## Computed density and mean nearest-neighbour distance of crystals that contain lead

This table holds 14 crystals that contain lead. Its columns give the density and mean nearest-neighbour distance. All values came from MACE-MPA-0 calculations in MACE.

```
crystal,structure,density (g/cm³),mean nearest-neighbour distance (Å)
FePb2N2,I4/mmm,9.497,2.03
ZrHfPb2O6,Fm-3m,8.854,2.25
SnPbO3,C2/m,8.239,2.16
Pb8TeSe7,C2/m,7.858,3.12
Pb3Te2Se,I4/mmm,7.838,3.17
Ge2SnPb2C,I-4m2,7.310,2.52
SrFeRuPbO6,F-43m,7.179,2.14
ZrTi2PbO6,P4/mmm,6.771,2.11
Hg2PbTe2Se,Imm2,6.724,2.88
ZnPbSeS,P4/mmm,6.684,2.84
PbCO3,R3m,6.316,1.57
La2SnPbSe6,I4/m,6.077,2.78
PbSnS2,Pmc2_1,6.040,2.67
PbCl2,rutile,4.434,2.93
```

FePb2N2 had the highest density in the table, 9.497 g/cm³. PbCl2 had the lowest, 4.434 g/cm³. Knowing the mean nearest-neighbour distance did not help to predict the density here. The two were not clearly related. By mean nearest-neighbour distance, Hg2PbTe2Se and PbCl2 were almost twins, with 2.88 Å and 2.93 Å. By density they were not, with 6.724 g/cm³ and 4.434 g/cm³.